### Computed lattice parameter a, formation energy and density of states near the Fermi level of crystals of space group P3m1 that contain silicon

GPAW calculations with PW91 give the lattice parameter a, formation energy and density of states near the Fermi level of the 8 crystals of space group P3m1 that contain silicon listed here. Mean atomic masses derive from the chemical formulas, not from the calculations.

| crystal | a (Å) | mean atomic mass (u) | formation energy (eV/atom) | DOS within 0.2 eV of the Fermi level (states/eV per atom) |
|---|---|---|---|---|
| NbSiC2 | 3.2290 | 36.25 | 0.0029 | 0.38 |
| TaSiC2 | 3.2369 | 58.26 | −0.0308 | 0.29 |
| Si2SnPb5 | 4.6350 | 151.36 | 0.3030 | 0.26 |
| NiPtRuSi6 | 3.9718 | 58.15 | −0.3311 | 0.27 |
| CoNiRuSi6 | 3.8659 | 43.02 | −0.3447 | 0.38 |
| NiPdRuSi6 | 3.9783 | 48.30 | −0.2597 | 0.28 |
| Si2SnC5 | 3.1086 | 29.37 | 0.8193 | 0.11 |
| Si2Ge5Sn | 4.0827 | 67.25 | 0.0628 | 0.07 |

Extremes of lattice parameter a: Si2SnPb5 at 4.6350 Å and Si2SnC5 at 3.1086 Å. Mean atomic mass and lattice parameter a tend to increase together across the table. Counter to this, the lattice parameter a of TaSiC2 (3.2369 Å) is smaller than that of NiPdRuSi6 (3.9783 Å), although TaSiC2 has the higher mean atomic mass (58.26 u against 48.30 u). For TaSiC2 and NiPtRuSi6, the mean atomic masses are close (58.26 u, 58.15 u), the lattice parameters a distinctly apart (3.2369 Å, 3.9718 Å).